### Data for point defects in crystals that contain palladium: outward shift of the neighbours and maximum shift of a host atom

Listed here are the outward shift of the neighbours and maximum shift of a host atom of 10 point defects in crystals that contain palladium, each value calculated with PBE in Quantum ESPRESSO.

| crystal | crystal structure | defect | mean outward shift of neighbours (Å) | max. shift of a host atom (Å) |
|---|---|---|---|---|
| CdPd5As | P4/mmm | Pd-on-Cd antisite, cell of 28 atoms | -0.03 | 0.04 |
| AuPd3 | Cu3Au type | Pd vacancy, cell of 31 atoms | -0.04 | 0.06 |
| NbPd2MoSi2 | Pmn2_1 | Si vacancy (next to 2 Mo, 3 Nb and 4 Pd), cell of 23 atoms | -0.07 | 0.19 |
| Pd | fcc | Pd vacancy, cell of 26 atoms | -0.04 | 0.04 |
| PdTe2 | Pa-3 | Pd vacancy, cell of 23 atoms | -0.01 | 0.07 |
| PdPtSi | half-Heusler | Pt vacancy, cell of 23 atoms | 0.02 | 0.06 |
| PdBi | NiAs type | Pd vacancy, cell of 31 atoms | -0.05 | 0.06 |
| CoPd | R-3m | Pd vacancy, cell of 31 atoms | -0.06 | 0.07 |
| SrPd2 | cubic Laves | Pd vacancy, cell of 23 atoms | 0.01 | 0.03 |
| SrPd2Ge2 | I4/mmm | Pd-on-Ge antisite, cell of 25 atoms | 0.13 | 0.15 |

There is no clear tendency linking the outward shift of the neighbours with the maximum shift of a host atom among these crystals. No crystal here has an outward shift of the neighbours above that of the Pd-on-Ge antisite in SrPd2Ge2 (0.13 Å) or below that of the Si vacancy in NbPd2MoSi2 (-0.07 Å).